Table of electron affinity, ionisation energy and band gap for films that contain germanium

The following table holds the electron affinity, ionisation energy and band gap of 6 films that contain germanium. The values come from calculations in the unnamed code with PBE.

| crystal | crystal structure | film | electron affinity (eV) | ionisation energy (eV) | band gap (eV) |
|---|---|---|---|---|---|
| SiGe(11-20) | wurtzite | 5.9 Å, H-capped | 2.9 | 5.095 | 2.2 |
| Si2GeSn(11-20) | R3m | 4.1 Å, H-capped | 3.0 | 5.030 | 2.0 |
| Si5Ge(11-20) | P3m1 | 5.9 Å, H-capped | 3.3 | 4.836 | 1.5 |
| SiGeSn(010) | Cm | 6.3 Å, H-capped | 3.4 | 4.764 | 1.4 |
| SiGe6(100) | C2/m | 16.3 Å, H-capped | 3.9 | 4.449 | 0.6 |
| Mg4SiGe(101) | P4/mmm | 3.6 Å | 2.9 | 3.547 | 0.6 |

Crystals with a higher ionisation energy tend to have a larger band gap.